Using the unnamed code with r2SCAN, density of states near the Fermi level and work function were calculated for 10 films with (001) faces. The table gives the results. Relaxation of the structures was done separately, with PBEsol, before the runs listed here.

\begin{tabular}{lrrrr}
\hline
crystal & crystal structure & film & DOS within 0.2 eV of the Fermi level (states/eV per atom) & work function (eV) \\
\hline
TaTeS(001) & I-4m2 & 15.7 Å & 0.517 & 4.787 \\
MnSe2(001) & Pa-3 & 8.7 Å & 0.486 & 4.785 \\
Al4Ni3(001) & C2/m & 12.4 Å & 0.499 & 4.765 \\
FeCo(001) & Imma & 4.0 Å & 0.673 & 4.760 \\
AlCo2Cu(001) & C2/c & 6.2 Å & 0.524 & 4.650 \\
WMo2(001) & Fmmm & 13.3 Å & 0.678 & 4.578 \\
ZrNi4As2(001) & P4\_2/mnm & 7.4 Å & 0.769 & 4.563 \\
Ni3Sn4(001) & C2/m & 15.0 Å & 0.518 & 4.384 \\
In5Ag2(001) & C2/m & 14.2 Å & 0.407 & 4.056 \\
Mg2CdHg3(001) & – & 14 Å, Cd at the surface & 0.366 & 3.982 \\
\hline
\end{tabular}

Between Mg2CdHg3(001) (0.366 states/eV per atom) and ZrNi4As2(001) (0.769 states/eV per atom) lies the whole spread of density of states near the Fermi level in this table. The work function and the density of states near the Fermi level do not follow each other in any clear way here.